# Results for crystals of space group R3m that contain oxygen: band gap and formation energy

For 12 crystals of space group R3m that contain oxygen, the band gap and formation energy were computed at the PBE level in GPAW and are listed here.

| crystal | band gap (eV) | formation energy (eV/atom) |
|---|---|---|
| TiBiO3 | 0.0 | -1.954 |
| CaZnFe4O8 | 0.0 | -1.448 |
| BaHfO2 | 0.0 | -2.231 |
| CoPtSeO | 0.0 | -0.288 |
| CaFe4CuO8 | 0.0 | -1.324 |
| KNaPd4O6 | 0.2 | -0.745 |
| CaSnO2 | 1.8 | -1.891 |
| Ba4Ti3SnO12 | 2.8 | -2.846 |
| Si2GeSnO8 | 3.0 | -1.968 |
| ZrHfPb2O6 | 3.1 | -2.497 |
| Ca3SiO5 | 3.3 | -2.951 |
| Zr2SiGeO8 | 4.6 | -2.695 |

With almost equal formation energies (-1.954 eV/atom and -1.968 eV/atom), TiBiO3 and Si2GeSnO8 still came out with clearly different band gaps, 0.0 eV and 3.0 eV. The formation energy and the band gap mostly moved in opposite directions: where the formation energy was higher, the band gap was usually smaller. Comparing KNaPd4O6 with TiBiO3 gave an exception. KNaPd4O6 had a higher formation energy, -0.745 eV/atom against -1.954 eV/atom, and still a band gap that was larger, 0.2 eV against 0.0 eV.

With PBE, calculated band gaps usually come out smaller than measured values.